## Formation energy and mean nearest-neighbour distance computed for crystals of space group R3m that contain selenium

For 10 crystals of space group R3m that contain selenium, the table reports formation energy and mean nearest-neighbour distance as obtained from calculations with rVV10. These calculations were carried out in the unnamed plane-wave code.

\begin{tabular}{lrr}
\hline
crystal & formation energy (eV/atom) & mean nearest-neighbour distance (Å) \\
\hline
Sc2GeSe4 & -1.23 & 2.660 \\
BaSnTeSe2 & -0.78 & 3.169 \\
SrSnTeSe2 & -0.78 & 3.030 \\
ScInTe2Se & -0.77 & 2.880 \\
WSeS & -0.67 & 2.488 \\
CdSnTeSe & -0.37 & 3.005 \\
ZnSnTeSe & -0.33 & 2.732 \\
Ge2BiSbSe5 & -0.27 & 2.803 \\
InSbTe2Se & -0.24 & 2.986 \\
HgSnTeSe & -0.20 & 3.035 \\
\hline
\end{tabular}

Of the crystals listed, BaSnTeSe2 has the largest mean nearest-neighbour distance, at 3.169 Å. The smallest mean nearest-neighbour distance belongs to WSeS, at 2.488 Å. The mean nearest-neighbour distance and the formation energy do not appear to be related in any clear way in these data.